## Calculated formation energy, shear modulus, elastic constant C12 and elastic constant C44 of crystals that contain sulfur

The table lists the formation energy, shear modulus, elastic constant C12 and elastic constant C44 of 13 crystals that contain sulfur, calculated with PET-OMat-S+D3(BJ) in UPET.

| crystal | structure | formation energy (eV/atom) | shear modulus (GPa) | C12 (GPa) | C44 (GPa) |
|---|---|---|---|---|---|
| Mo2TeSeS2 | R3m | −0.71 | 36.29 | 56.0 | 21 |
| Y2MgS4 | spinel | −2.03 | 23.91 | 56.0 | 33 |
| HgSnS3 | R-3 | −0.39 | 14.66 | 54.2 | 5 |
| ZnSnS3 | R-3 | −0.58 | 17.62 | 51.7 | 6 |
| HgS | zinc blende | −0.19 | 16.86 | 50.2 | 26 |
| MoSeS | P-3m1 | −0.84 | 33.54 | 49.5 | 13 |
| Ca6SeS5 | P-62m | −2.20 | 37.81 | 40.0 | 39 |
| ZnCd6S7 | I-4m2 | −0.70 | 18.11 | 37.0 | 26 |
| GeSn3Se6S2 | P-3m1 | −0.35 | 14.19 | 33.2 | 7 |
| VSnS4 | P3m1 | −0.65 | 19.59 | 31.1 | 7 |
| Hf2SeS3 | P3m1 | −1.61 | 28.85 | 29.5 | 15 |
| Al2In2Se3S | P3m1 | −0.59 | 17.53 | 25.8 | 10 |
| Al3GaIn4Se6S2 | P3m1 | −0.58 | 18.04 | 25.8 | 10 |

In general, the shear modulus falls as the formation energy rises, although not in every case. The tendency does not hold between Mo2TeSeS2 and Y2MgS4: the formation energy is −0.71 eV/atom for Mo2TeSeS2 and −2.03 eV/atom for Y2MgS4, but the shear modulus is 36.29 GPa for Mo2TeSeS2 and 23.91 GPa for Y2MgS4, so Mo2TeSeS2 has the higher shear modulus.